# Computed values of density, Young's modulus, formation energy and mean nearest-neighbour distance for crystals that contain silver

Listed here are 9 crystals that contain silver together with their density, Young's modulus, formation energy and mean nearest-neighbour distance, each value having been calculated at the PET-OMat-S level in UPET 0.3.1.

| crystal | density (g/cm³) | Young's modulus (GPa) | formation energy (eV/atom) | mean nearest-neighbour distance (Å) |
|---|---|---|---|---|
| Li4InAgPb2 (R-3m) | 6.998 | 38.1 | -0.269 | 2.8825 |
| CrAgTe2 (P-3m1) | 7.162 | 40.7 | -0.131 | 2.8422 |
| AgAuPt (C2/c) | 16.300 | 95.0 | -0.002 | 2.8333 |
| NiCu2Ag3Sn2 (Amm2) | 9.255 | 66.0 | 0.049 | 2.7379 |
| Cu2AgSn (Amm2) | 9.025 | 61.3 | 0.048 | 2.7232 |
| Co2AgIr (P4/mmm) | 12.709 | 182.4 | 0.368 | 2.6563 |
| CoCu2Ag (P-6m2) | 9.205 | 114.9 | 0.209 | 2.5580 |
| Al2NiCu4Ag (R3m) | 7.599 | 88.4 | -0.152 | 2.5096 |
| MnCuAgSnSe4 (I-4) | 5.321 | 42.7 | -0.319 | 2.4954 |

Of all the entries, Co2AgIr shows the highest Young's modulus (182.4 GPa) and Li4InAgPb2 the lowest (38.1 GPa). A higher density is usually accompanied by a higher Young's modulus in this table. Not every pair follows the trend. Li4InAgPb2, whose density is higher than that of MnCuAgSnSe4 (6.998 g/cm³ versus 5.321 g/cm³), has a Young's modulus of 38.1 GPa, which is lower than the 42.7 GPa found for MnCuAgSnSe4.